Calculated gap between filled and empty levels, maximum atomic spin moment and distance to the site's neighbours of point defects in crystals that contain vanadium

The table below holds the gap between filled and empty levels, maximum atomic spin moment and distance to the site's neighbours for 9 point defects in crystals that contain vanadium. All values are computed with r2SCAN in the unnamed plane-wave code.

| crystal | crystal structure | defect | gap between filled and empty levels (eV) | max. spin moment of an atom (μB) | mean distance to neighbours (Å) |
|---|---|---|---|---|---|
| MgVO2 | C2/m | Y-doped, cell of 32 atoms | 0.00 | 2.308 | 2.2595 |
| Ba3V2O8 | R-3m | 12.5% P | 0.43 | 0.430 | 2.2552 |
| Ca2VO3 | C2/m | Cr-doped, cell of 48 atoms | 1.09 | 3.325 | 2.2246 |
| ScVO4 | I4_1/a | 10% Pb | 0.00 | 0.113 | 2.0346 |
| CaV2O6 | C2/m | Sn-doped, cell of 27 atoms | 1.15 | 0.843 | 2.0025 |
| LaVO4 | P2_1/c | Hf-doped, cell of 24 atoms | 0.85 | 0.664 | 1.9770 |
| TaNb2VO10 | Amm2 | 25% Ti | 0.54 | 0.246 | 1.8934 |
| VCr2AlO6 | R3 | Si-doped, cell of 40 atoms | 0.00 | 2.482 | 1.8184 |
| VS2O8 | R3 | N-doped, cell of 33 atoms | 0.68 | 0.829 | 1.6188 |

Knowing the gap between filled and empty levels of a crystal in this table tells little about its maximum atomic spin moment.